# Table of formation energy, density and minimum optical phonon frequency for crystals of space group I4/mcm

Below are the formation energy, density and minimum optical phonon frequency of 7 crystals of space group I4/mcm. These were computed, not measured. We used LDA as run in the unnamed plane-wave code. The mean atomic mass in the table followed directly from each formula.

| crystal | formation energy (eV/atom) | density (g/cm³) | mean atomic mass (u) | min. optical phonon at Γ (cm⁻¹) |
|---|---|---|---|---|
| AuPb2 | −0.09 | 13.8 | 204 | 38.6 |
| Cd2Au | −0.12 | 12.0 | 141 | 39.0 |
| Ba3HfO5 | −3.19 | 7.1 | 74 | −100.8 |
| Li2Au | −0.44 | 7.0 | 70 | 69.5 |
| Ba3GeO5 | −2.83 | 6.4 | 63 | −53.8 |
| Ba3VO5 | −2.99 | 6.2 | 60 | −63.1 |
| Ba3TiO5 | −3.24 | 6.0 | 60 | −67.7 |

The minimum optical phonon frequency ranged from −100.8 cm⁻¹ for Ba3HfO5 to 69.5 cm⁻¹ for Li2Au. A higher minimum optical phonon frequency generally went with a higher formation energy. This was a tendency, not a strict rule. Compare Li2Au with AuPb2. The minimum optical phonon frequency of Li2Au was 69.5 cm⁻¹, that of AuPb2 was 38.6 cm⁻¹. The formation energy came to −0.44 eV/atom and −0.09 eV/atom. So the formation energy of Li2Au was lower, against the tendency. The 4 crystals that contain oxygen had a mean minimum optical phonon frequency of −71.3 cm⁻¹. The others averaged 49.0 cm⁻¹. In the table, a negative frequency stood for an imaginary one. An imaginary frequency meant that the structure was not stable in this form.